Results for crystals of three elements: maximum zone-centre phonon frequency without LO shift and elastic constant C44

The maximum zone-centre phonon frequency without LO shift and elastic constant C44 in this table rest on calculations with PBE in SIESTA and cover 10 crystals of three elements.

```
crystal,structure,"max. phonon at Γ, no LO shift (cm⁻¹)",C44 (GPa)
TaNiSi,half-Heusler,307,77.5
Zn2CdAg,Heusler,182,65.5
MgZnSe2,R-3m,261,44.3
In3CoCu,P3m1,206,44.1
V2GeSn,P3m1,326,42.3
AgWO3,cubic perovskite,596,36.8
HgZnTe2,R3m,169,15.0
NbAg3S4,P-43m,378,8.3
Li2PdH4,I4/mmm,1871,4.2
K4SnTe4,P-43m,176,4.0
```

The table reveals no clear link between the maximum zone-centre phonon frequency without LO shift and the elastic constant C44. TaNiSi shows the highest elastic constant C44 in the table, at 77.5 GPa, while K4SnTe4 shows the lowest elastic constant C44, at 4.0 GPa.